Computed mean nearest-neighbour distance and density of states at the Fermi level across crystals of three elements

The table below lists the mean nearest-neighbour distance and density of states at the Fermi level of 9 crystals of three elements, all calculated with rVV10 in VASP 6.6.1.

| crystal | structure | mean nearest-neighbour distance (Å) | DOS at the Fermi level (states/eV per atom) |
|---|---|---|---|
| Mn2PI | P3m1 | 2.419 | 0.50 |
| TaMoTe4 | P-6m2 | 2.807 | 0.66 |
| RuBN2 | P-6m2 | 1.754 | 0.26 |
| NiBN2 | P-6m2 | 1.649 | 0.40 |
| CoBN2 | P-6m2 | 1.638 | 0.39 |
| Ga2Ge2Te5 | P-3m1 | 2.889 | 0.44 |
| CuSnO2 | Cm | 1.985 | 0.28 |
| Mn2PCl | P3m1 | 2.350 | 0.39 |
| ReMoS4 | P-6m2 | 2.433 | 0.90 |

Crystals with a larger mean nearest-neighbour distance tend to have a higher density of states at the Fermi level as well, though the trend is not strict. The trend breaks for RuBN2 relative to CoBN2, where a larger mean nearest-neighbour distance (1.754 Å rather than 1.638 Å) comes with a density of states at the Fermi level that is lower, namely 0.26 states/eV per atom rather than 0.39 states/eV per atom. The 3 crystals that contain boron have a mean density of states at the Fermi level of 0.35 states/eV per atom, against 0.53 states/eV per atom for the rest.